**Computed mean nearest-neighbour distance and surface energy for films that contain nickel**

Below are 15 films that contain nickel with their mean nearest-neighbour distance and surface energy, each calculated with PET-OMAD-S using UPET 0.3.1.

| crystal | crystal structure | film | mean nearest-neighbour distance (Å) | surface energy (J/m²) |
|---|---|---|---|---|
| FeNiB2(010) | Pmc2_1 | 3.9 Å | 1.86 | 2.88 |
| VNi2(001) | Immm | 15.0 Å | 2.47 | 2.76 |
| NiB(001) | Cmcm | 8.9 Å | 1.93 | 2.65 |
| Ni2Si(100) | Pnma | 7.4 Å | 2.29 | 2.06 |
| Ni3Pd2PtSi3(010) | Amm2 | 21.3 Å | 2.34 | 1.95 |
| Al3CoNi2(110) | P4/mmm | 8.0 Å | 2.42 | 1.88 |
| NiPdSi2(010) | Pmn2_1 | 5.4 Å | 2.33 | 1.79 |
| HfNiSi4(11-20) | R-3m | 7.3 Å | 2.34 | 1.60 |
| ZrNi(010) | Cmcm | 14.8 Å | 2.60 | 1.44 |
| LiNiO2(001) | I4_1/amd | 6.3 Å | 1.90 | 1.39 |
| HfNiGe2(100) | Pmn2_1 | 3.9 Å | 2.41 | 1.34 |
| NiAu3(111) | Cu3Au type | 6.8 Å | 2.72 | 1.18 |
| NiSi2(111) | fluorite | 15.7 Å | 2.31 | 1.14 |
| MgNiO3(0001) | R-3 | 9.0 Å | 1.89 | 0.79 |
| Cs2NiF6(110) | Fm-3m | 12.5 Å | 2.07 | 0.15 |

The mean nearest-neighbour distance and the surface energy do not show any clear connection across these crystals. With almost equal mean nearest-neighbour distance (1.86 Å for FeNiB2(010), 1.89 Å for MgNiO3(0001)), these two still differ clearly in surface energy: 2.88 J/m² against 0.79 J/m².